For 11 crystals that contain aluminium we computed the volume per atom, density and minimum direct gap with r2SCAN in VASP 6.6.1, and the results are collected in the table.

\begin{tabular}{lrrrr}
\hline
crystal & structure & volume per atom (Å³) & density (g/cm³) & minimum direct gap (eV) \\
\hline
ScAlBiN3 & P3m1 & 12.044 & 7.42 & 1.695 \\
BaZrAl2O6 & I-42m & 10.724 & 5.86 & 3.404 \\
AlB3Sb4 & Amm2 & 21.032 & 5.39 & 0.216 \\
AlGa3Sb4 & P3m1 & 29.025 & 5.17 & 0.427 \\
Al2Ga3As5 & R3m & 22.818 & 4.64 & 1.322 \\
Al3InSb4 & I-42m & 30.825 & 4.60 & 1.471 \\
AlIn3P4 & Pm & 24.265 & 4.24 & 1.623 \\
Al2O3 & Pbcn & 8.298 & 4.08 & 6.602 \\
Al8Sb3As3P2 & P3m1 & 24.606 & 3.66 & 0.572 \\
Al2GaP2N & Imm2 & 16.757 & 3.30 & 1.202 \\
KAlGeO4 & P31c & 15.351 & 3.13 & 4.505 \\
\hline
\end{tabular}

In the minimum direct gap column the two ends are Al2O3 and AlB3Sb4: Al2O3 has the largest minimum direct gap with 6.602 eV, and AlB3Sb4 the smallest minimum direct gap with 0.216 eV. A smaller minimum direct gap is usually found in the crystals with a larger volume per atom, although not in every case.

An example that breaks the trend is Al3InSb4, which has a larger volume per atom than AlB3Sb4 (30.825 Å³ and 21.032 Å³) but a minimum direct gap that is larger (1.471 eV and 0.216 eV). Another exception appears when AlIn3P4 is compared with Al2GaP2N. Although AlIn3P4 has the larger volume per atom of the two (24.265 Å³ versus 16.757 Å³), its minimum direct gap of 1.623 eV is larger than the value of 1.202 eV found for Al2GaP2N. For the 3 crystals that contain oxygen, the minimum direct gap averages 4.837 eV, compared with 1.066 eV for all the others.